Computed maximum shift of a host atom and defect formation energy, point defects in crystals that contain germanium

We calculate the maximum shift of a host atom and defect formation energy of 16 point defects in crystals that contain germanium with PET-MAD-S 1.6+D3(BJ), using UPET, and collect the results in the table below.

| crystal | crystal structure | defect | max. shift of a host atom (Å) | defect formation energy (eV) |
|---|---|---|---|---|
| GeSn3Se8 | P2/m | Sn vacancy (site 3 of 3), cell of 23 atoms | 1.0 | 3.4 |
| Si2GeN4 | P2_1/m | Ge-on-Si antisite (site 2 of 2), cell of 28 atoms | 0.1 | 2.7 |
| Ti2Pt2SiGe | R3m | Ge-on-Ti antisite (site 1 of 2), cell of 24 atoms | 0.0 | 2.5 |
| Ge5Sn3 | P3m1 | Sn vacancy (site 3 of 3), cell of 31 atoms | 0.4 | 2.5 |
| Zn2SiGeAs4 | I-4 | Zn vacancy (site 1 of 2), cell of 39 atoms | 0.2 | 2.0 |
| SiGeSnN4 | Pm | Sn-on-Ge antisite (site 1 of 2), cell of 28 atoms | 0.2 | 1.6 |
| GeS2 | I-42d | S vacancy, cell of 29 atoms | 0.5 | 0.9 |
| CuAgHgGeTe4 | I-4 | Ag vacancy, cell of 31 atoms | 0.3 | 0.3 |
| GeSnSe3S | P3m1 | Ge interstitial, cell of 25 atoms | 0.3 | 0.2 |
| SiGe2Sn | I-42d | Si-on-Ge antisite, −3% biaxial strain in the (001) plane, cell of 32 atoms | 0.0 | 0.1 |
| SiGe4 | C2/m | Si-on-Ge antisite (site 2 of 4), cell of 30 atoms | 0.0 | 0.0 |
| SiGe7 | Cmm2 | Si-on-Ge antisite (site 2 of 4), −1% biaxial strain in the (110) plane, cell of 32 atoms | 0.0 | 0.0 |
| Ge3N4 | P31c | Li interstitial, cell of 29 atoms | 0.2 | -1.7 |
| GeSn2Se6 | C2/m | F interstitial, cell of 28 atoms | 1.7 | -2.4 |
| SiGe5N8 | Pm | Si-on-Ge antisite (site 5 of 5), cell of 28 atoms | 0.1 | -2.5 |
| Si3Ge3N8 | R-3m | Si-on-Ge antisite, cell of 28 atoms | 0.1 | -2.6 |

In this table, defect formation energy and maximum shift of a host atom show no clear relation. The Sn vacancy in GeSn3Se8 shows the highest defect formation energy in the table, at 3.4 eV, while the Si-on-Ge antisite in Si3Ge3N8 has the lowest, at -2.6 eV. All defects here carry no charge. We take their energies for atoms exchanged with the pure elements.